## Maximum atomic spin moment and Drude plasma energy for a set of crystals that contain aluminium

We consider 6 crystals that contain aluminium. Their maximum atomic spin moment and Drude plasma energy, given in the table, are results of PBEsol calculations carried out in the unnamed plane-wave code.

```
crystal           max. spin moment of an atom (μB)  Drude plasma energy (eV)
TiAlNiAg (P4mm)                              0.256                     5.272
TaAlCo2 (P4/mmm)                             0.725                     5.233
Ti2AlAg (I4/mmm)                             0.235                     4.921
TiAl (WC type)                               0.054                     4.696
AlCoCu2 (P4mm)                               0.233                     4.385
TiAl5 (R32)                                  0.204                     4.352
```

On the whole, crystals with a larger maximum atomic spin moment also have a higher Drude plasma energy. The tendency does not hold in every case. Compare TaAlCo2 and TiAlNiAg: the former has the larger maximum atomic spin moment (0.725 μB against 0.256 μB), but its Drude plasma energy is lower (5.233 eV against 5.272 eV). Among these crystals, TaAlCo2 has the largest maximum atomic spin moment and TiAl the smallest.